**Computed elastic constant C33, effective hole mass and shear modulus of crystals of four elements**

The table gives elastic constant C33, effective hole mass and shear modulus of 10 crystals of four elements. These are calculated values, obtained with PBEsol in Quantum ESPRESSO.

```
crystal            C33 (GPa)  hole mass (mₑ)  shear modulus (GPa)
CsLaMoO5 (P4/nmm)       34.6            2.80                10.36
Ga2InAsP2 (I-4m2)      110.1            0.12                41.42
MgZrB2O6 (R-3)         187.6            2.20                76.79
ScAlGa2N4 (P-4m2)      242.7            0.90                70.25
Ca4SbAsO (I4mm)         86.4            0.29                37.35
ScAlGaN3 (I4mm)        377.0            0.32               156.75
MgZn2CdO4 (P3m1)       192.9            0.49                30.70
Zn6Te3Se2S (P3m1)      113.9            0.24                25.44
YSc2InN4 (P4mm)        278.4            0.38               119.57
MgCdSeS (R3m)           85.1            0.39                16.24
```

Crystals with a higher elastic constant C33 mostly have a higher shear modulus as well. The trend fails for MgZn2CdO4 and Ga2InAsP2. Of the two, MgZn2CdO4 has the higher elastic constant C33, at 192.9 GPa against 110.1 GPa. Yet its shear modulus of 30.70 GPa is lower than the 41.42 GPa of Ga2InAsP2. ScAlGaN3 has the highest shear modulus in the table, at 156.75 GPa. CsLaMoO5 has the lowest, at 10.36 GPa.